This table lists the density of states near the Fermi level and work function of 13 films that contain niobium. All values were calculated with PBE in SIESTA. Before these calculations, the structures had been relaxed with PBEsol.

```
crystal           crystal structure    film  DOS within 0.2 eV of the Fermi level (states/eV per atom)  work function (eV)
NbN(11-20)                  WC type   5.9 Å                                                       0.62               3.588
TiNbRu2(110)                 P4/mmm   8.6 Å                                                       0.77               4.112
TiNbSi2Ge2(100)                  C2   6.4 Å                                                       0.56               4.085
TiNbN2(11-20)                 P-6m2   8.7 Å                                                       0.64               3.483
NbSi2(0001)                  P6_222   4.4 Å                                                       0.55               4.132
Zr2HfNbN4(11-20)              P-6m2   7.7 Å                                                       0.59               3.263
Ti3Nb2N5(110)                I4/mmm   4.3 Å                                                       0.61               2.615
NbVN2(11-20)                   P3m1   9.2 Å                                                       0.71               3.630
TiNbSi4(110)                   F222   6.2 Å                                                       0.64               3.966
TaNbN2(11-20)                 P-6m2   5.9 Å                                                       0.61               3.765
TaNbRu2(110)                 P4/mmm   6.4 Å                                                       0.88               4.192
TiNbCN(110)                  P4/mmm   4.3 Å                                                       0.36               2.805
Ta2NbSi3Ge3(001)                 C2  13.3 Å                                                       0.50               4.282
```

Knowing the density of states near the Fermi level of a crystal in this table does not tell you much about its work function. The density of states near the Fermi level of NbN(11-20) is 0.62 states/eV per atom, that of Ti3Nb2N5(110) is 0.61 states/eV per atom. These are close. Yet the work function is 3.588 eV for NbN(11-20) and 2.615 eV for Ti3Nb2N5(110). Of all crystals here, TaNbRu2(110) has the highest density of states near the Fermi level: 0.88 states/eV per atom. TiNbCN(110) has the lowest density of states near the Fermi level: 0.36 states/eV per atom.